The table covers 11 crystals of space group F-43m. Each row gives transverse speed of sound and Young's modulus as calculated with PET-OMat-S, using UPET.

| crystal | transverse speed of sound (km/s) | Young's modulus (GPa) |
|---|---|---|
| CdAu5 | 1.07 | 49.77 |
| MgTiTlAg | 1.71 | 64.12 |
| MnGaPtOs | 2.20 | 192.08 |
| Li2InNi | 2.20 | 66.53 |
| LiInCdNi | 2.21 | 93.88 |
| MnAl4HgSe8 | 2.28 | 70.05 |
| TiAlCoMo | 2.31 | 98.71 |
| GaCo4AuS8 | 3.10 | 136.82 |
| TaMnAlCo | 3.51 | 313.26 |
| SiGeO4 | 4.15 | 111.03 |
| MgCr4CoO8 | 4.20 | 208.29 |

As a rule, though not a strict one, a crystal with a higher Young's modulus also has a higher transverse speed of sound. Against this tendency, MnGaPtOs has a higher Young's modulus than TiAlCoMo (192.08 GPa against 98.71 GPa) and yet a lower transverse speed of sound (2.20 km/s against 2.31 km/s).

Averaged over the crystals that contain cobalt, 4 in all, the Young's modulus is 189.27 GPa. For the rest it is 92.49 GPa. TaMnAlCo has the highest Young's modulus in the table, 313.26 GPa, and CdAu5 the lowest, 49.77 GPa.

Calculations of this kind cannot show that all of these crystals can be made. Some of them exist only on paper.